### Change in volume per atom and substitution energy of point defects in crystals that contain chromium from calculation

We calculate the change in volume per atom and substitution energy of 14 point defects in crystals that contain chromium with PET-OMat-S, using UPET 0.3.1, and collect the results in the table below.

| crystal | crystal structure | defect | change in volume (%) | substitution energy (eV) |
|---|---|---|---|---|
| NbCrN | P4/nmm | Sb-doped, cell of 24 atoms | 2.4 | 4.985 |
| Cr2AlC | P6_3/mmc | Pb-doped, cell of 32 atoms | 3.0 | 2.369 |
| CrW2MoN4 | P-3m1 | Ni-doped, cell of 32 atoms | 0.4 | 1.091 |
| Cr4AlCuS8 | F-43m | Co-doped, cell of 28 atoms | -1.5 | 1.064 |
| NbCrW2P2 | P4mm | Mn-doped, cell of 24 atoms | -2.1 | 0.857 |
| CrAgSeS | R3m | As-doped, cell of 28 atoms | -0.2 | 0.796 |
| Cr23C6 | Fm-3m | Mo-doped, cell of 29 atoms | 1.7 | 0.723 |
| Cr3Si | Fm-3m | Mo-doped, cell of 32 atoms | 1.4 | 0.570 |
| TaV4Cr | F-43m | Zr-doped, cell of 24 atoms | 1.2 | 0.564 |
| Cr | bcc | Mo-doped, cell of 32 atoms | 1.3 | 0.411 |
| TiCrCo4 | F-43m | Zr-doped, cell of 24 atoms | 2.1 | -0.192 |
| Cr2MoSi6 | C222 | V-doped, cell of 36 atoms | -0.7 | -0.322 |
| MgCr5Se8 | F-43m | Cl-doped, cell of 28 atoms | 0.4 | -0.409 |
| Ti2CrN3 | P-3m1 | Nb-doped, cell of 24 atoms | 2.6 | -0.755 |

Pb-doped Cr2AlC has the largest change in volume per atom in the table, 3.0 %, and Mn-doped NbCrW2P2 has the smallest, -2.1 %. The substitution energy and the change in volume per atom show no clear relation in this table.

The defects here are neutral, and the pure elements serve as the reference for the exchanged atoms.